We run PBEsol calculations in Quantum ESPRESSO on 16 crystals of space group P4/mmm and collect their formation energies in the table below. One column is not a calculated result: the mean atomic mass, which we read off the formula.

| crystal | mean atomic mass (u) | formation energy (eV/atom) |
|---|---|---|
| Ta2CuRu | 132 | -0.06 |
| CrCuTe2 | 93 | 0.09 |
| HfCo2Ge | 92 | -0.32 |
| Cs3KIBrCl2 | 89 | -1.86 |
| ZnNiRu2 | 82 | 0.21 |
| CsSnBrCl2 | 80 | -1.44 |
| Fe6CoPd5 | 77 | -0.02 |
| TaCo7 | 74 | -0.07 |
| MgSc2AlAg4 | 72 | -0.34 |
| Ag2ClF | 68 | -0.62 |
| Ba2ZrPbO6 | 67 | -2.55 |
| Ti2SnPb3O9 | 65 | -2.04 |
| CoPtSi4 | 61 | -0.55 |
| NaHf2AlO6 | 50 | -2.46 |
| La2TiMnO6 | 48 | -3.01 |
| Sc2AlGaN4 | 30 | -1.33 |

The formation energy runs from -3.01 eV/atom for La2TiMnO6 up to 0.21 eV/atom for ZnNiRu2. When the formation energy goes up, the mean atomic mass mostly goes up with it. Take MgSc2AlAg4 and Cs3KIBrCl2. The formation energy of MgSc2AlAg4 is higher, -0.34 eV/atom against -1.86 eV/atom, but its mean atomic mass, 72 u, is lower than that of Cs3KIBrCl2, 89 u. Now look at Sc2AlGaN4 and Ba2ZrPbO6, which give another exception. The formation energy of Sc2AlGaN4 is higher (-1.33 eV/atom versus -2.55 eV/atom), but its mean atomic mass comes out lower than that of Ba2ZrPbO6 (30 u versus 67 u). The 4 crystals that contain oxygen have a mean formation energy of -2.51 eV/atom, and the others have one of -0.53 eV/atom.